# Table of density of states near the Fermi level, net spin moment per atom, formation energy and degree of spin polarisation near the Fermi level for crystals that contain neodymium

This table gives calculated density of states near the Fermi level, net spin moment per atom, formation energy and degree of spin polarisation near the Fermi level for 8 crystals that contain neodymium. The method is PBEsol, and the program is VASP 6.6.1.

```
crystal    structure  DOS within 0.2 eV of the Fermi level (states/eV per atom)  net moment per atom (μB)  formation energy (eV/atom)  degree of spin polarisation (%)
Nd2HgGeO6     P4/mmm                                                       1.24                       0.7                      -1.904                            97.21
NdAuPb        P6_3mc                                                       2.12                       1.1                      -0.648                            85.91
NaNdTa2O6      Fm-3m                                                       0.92                       0.4                      -2.855                            80.32
NdAu2Ge2      I4/mmm                                                       1.32                       0.7                      -0.586                            77.56
NdAu2Sn2      I4/mmm                                                       1.45                       0.7                      -0.534                            77.48
NdAu2Si2      I4/mmm                                                       1.20                       0.7                      -0.679                            76.35
Li3Nd2Ag        R-3m                                                       2.74                       1.4                       0.008                            73.09
NdNi3C         Pm-3m                                                       1.88                       0.5                      -0.085                            65.18
```

The net spin moment per atom ranges from 0.4 μB for NaNdTa2O6 to 1.4 μB for Li3Nd2Ag. The net spin moment per atom and the density of states near the Fermi level tend to rise together: a larger net spin moment per atom usually comes with a higher density of states near the Fermi level. The tendency does not hold for Nd2HgGeO6 and NdNi3C. The net spin moment per atom of Nd2HgGeO6 is larger (0.7 μB against 0.5 μB), but its density of states near the Fermi level is lower (1.24 states/eV per atom against 1.88 states/eV per atom).